## Comparing bulk modulus, Young's modulus and elastic constant C33 across crystals that contain lead

The following table covers 16 crystals that contain lead. It shows their calculated bulk modulus, Young's modulus and elastic constant C33, obtained with PBEsol in SIESTA. The mean atomic mass is not a calculated result. It follows directly from the formula of each crystal. Calculations of this kind do not show whether all of these crystals can be made. Some of them exist only on paper.

<table>
<tr><th>crystal</th><th>structure</th><th>mean atomic mass (u)</th><th>bulk modulus (GPa)</th><th>Young's modulus (GPa)</th><th>C33 (GPa)</th></tr>
<tr><td>ZrHfPb2O6</td><td>P4/mmm</td><td>78</td><td>176</td><td>229.29</td><td>343</td></tr>
<tr><td>Ba3Hf2PbO9</td><td>P4/mmm</td><td>75</td><td>149</td><td>232.50</td><td>296</td></tr>
<tr><td>LaAlPbO4</td><td>I4mm</td><td>62</td><td>154</td><td>183.13</td><td>235</td></tr>
<tr><td>Pb2SeS</td><td>P4/mmm</td><td>131</td><td>56</td><td>77.98</td><td>140</td></tr>
<tr><td>PbAs2O6</td><td>P-31m</td><td>50</td><td>121</td><td>144.79</td><td>140</td></tr>
<tr><td>ZnPbS2</td><td>R-3m</td><td>84</td><td>83</td><td>85.39</td><td>139</td></tr>
<tr><td>Si3Pb</td><td>P-4m2</td><td>73</td><td>65</td><td>92.80</td><td>103</td></tr>
<tr><td>NiCu2PbS4</td><td>I-4</td><td>65</td><td>78</td><td>42.25</td><td>83</td></tr>
<tr><td>ZnPbTe2</td><td>R-3m</td><td>132</td><td>53</td><td>59.05</td><td>83</td></tr>
<tr><td>SnPb2Se3</td><td>P-3m1</td><td>128</td><td>54</td><td>78.64</td><td>79</td></tr>
<tr><td>TlPb</td><td>R-3m</td><td>206</td><td>38</td><td>20.70</td><td>57</td></tr>
<tr><td>InPb</td><td>R-3m</td><td>161</td><td>40</td><td>15.84</td><td>56</td></tr>
<tr><td>Sn4Pb</td><td>I-4m2</td><td>136</td><td>39</td><td>46.94</td><td>56</td></tr>
<tr><td>BaPb2P2</td><td>P-3m1</td><td>123</td><td>37</td><td>45.80</td><td>54</td></tr>
<tr><td>BaPb2</td><td>CdI2 type</td><td>184</td><td>36</td><td>44.08</td><td>40</td></tr>
<tr><td>SrPb2</td><td>CdI2 type</td><td>167</td><td>35</td><td>38.80</td><td>38</td></tr>
</table>

Most crystals with a higher elastic constant C33 also have a higher bulk modulus. This is a tendency, not a strict rule. Not every pair fits. Compare Pb2SeS (elastic constant C33 140 GPa, bulk modulus 56 GPa) with NiCu2PbS4 (elastic constant C33 83 GPa, bulk modulus 78 GPa). The elastic constant C33 is higher for Pb2SeS, and yet the bulk modulus is lower. For the bulk modulus, the two ends of the range are ZrHfPb2O6 and SrPb2. ZrHfPb2O6 sits at the top with 176 GPa, and SrPb2 sits at the bottom with 35 GPa.